Calculated Debye temperature, longitudinal speed of sound and mean nearest-neighbour distance of crystals of space group F-43m

Below are 9 crystals of space group F-43m. For each one, MACE calculations at the MACE-MPA-0+D3(BJ) level give the Debye temperature, longitudinal speed of sound and mean nearest-neighbour distance shown.

```
crystal,elastic Debye temperature (K),longitudinal speed of sound (km/s),mean nearest-neighbour distance (Å)
SiGeO4,525.3,8.8,1.6323
TiSiO4,456.7,8.7,1.6549
Mg4SiSnO8,681.4,8.2,1.8808
SrCaOsH6,407.6,4.7,1.9256
ZnAl4CdO8,614.3,7.7,1.9404
ZnGa4CdO8,465.6,6.3,2.0137
ZnIn4CdO8,377.9,5.5,2.1397
KNaNbBiO6,514.6,6.6,2.1898
HfMnIrGe,207.0,4.1,2.6926
```

The Debye temperature ranges from 207.0 K for HfMnIrGe up to 681.4 K for Mg4SiSnO8. You can see a tendency for the Debye temperature to be higher where the longitudinal speed of sound is higher. The tendency breaks for SiGeO4 and Mg4SiSnO8. With 8.8 km/s against 8.2 km/s, the longitudinal speed of sound of SiGeO4 is higher, yet its Debye temperature (525.3 K) is lower than that of Mg4SiSnO8 (681.4 K). Split the table into the 3 crystals that contain silicon and the rest. The mean Debye temperature is 554.5 K in the first group and 431.2 K in the second. Down one group, the Debye temperature falls steadily: ZnAl4CdO8 614.3 K, ZnGa4CdO8 465.6 K, ZnIn4CdO8 377.9 K.